### Table: Poisson's ratio, volume per atom, longitudinal speed of sound and transverse speed of sound of crystals that contain platinum

Below are the Poisson's ratio, volume per atom, longitudinal speed of sound and transverse speed of sound of 12 crystals that contain platinum. All values come from PET-OMat-S calculations run in UPET.

```
crystal             Poisson's ratio  volume per atom (Å³)  longitudinal speed of sound (km/s)  transverse speed of sound (km/s)
BaPtBi (P2_13)                0.399                33.200                               2.590                               1.1
Ag3Au2Pt (C2)                 0.390                17.325                               3.370                               1.4
Ca2ZnPt (Amm2)                0.298                24.760                               3.543                               1.9
PdPt3 (Cu3Au type)            0.413                15.491                               3.888                               1.5
Pd3Pt2IrGe3 (Pm)              0.384                15.617                               4.141                               1.8
Fe2Ni4PtIr (Pmm2)             0.184                12.233                               4.474                               2.8
Ta8Ni3Pt (I4_122)             0.334                16.185                               4.519                               2.3
Fe3CoPt4 (C2/m)               0.295                13.866                               4.521                               2.4
PdPt3Si4 (P-1)                0.332                15.263                               4.804                               2.4
VPdPt (Fddd)                  0.312                14.563                               4.936                               2.6
TiPt2Mo5 (P-4m2)              0.360                15.691                               5.202                               2.4
Fe2Ni8PdPt (P2/m)             0.293                11.808                               5.210                               2.8
```

The Poisson's ratio ranges from 0.184 for Fe2Ni4PtIr to 0.413 for PdPt3. The transverse speed of sound mostly decreases as the Poisson's ratio increases, with some exceptions.

The tendency does not hold for TiPt2Mo5 and Ca2ZnPt. Although TiPt2Mo5 has a higher Poisson's ratio (0.360 against 0.298), its transverse speed of sound is higher (2.4 km/s against 1.9 km/s). Likewise, VPdPt has a higher Poisson's ratio than Fe3CoPt4 (0.312 and 0.295), while its transverse speed of sound of 2.6 km/s is higher than the 2.4 km/s found for Fe3CoPt4. Averaged over the 3 crystals that contain iron, the Poisson's ratio is 0.257. For the rest of the table the mean is 0.358. The calculations say nothing about whether all of these crystals can be made, and some of them exist only on paper.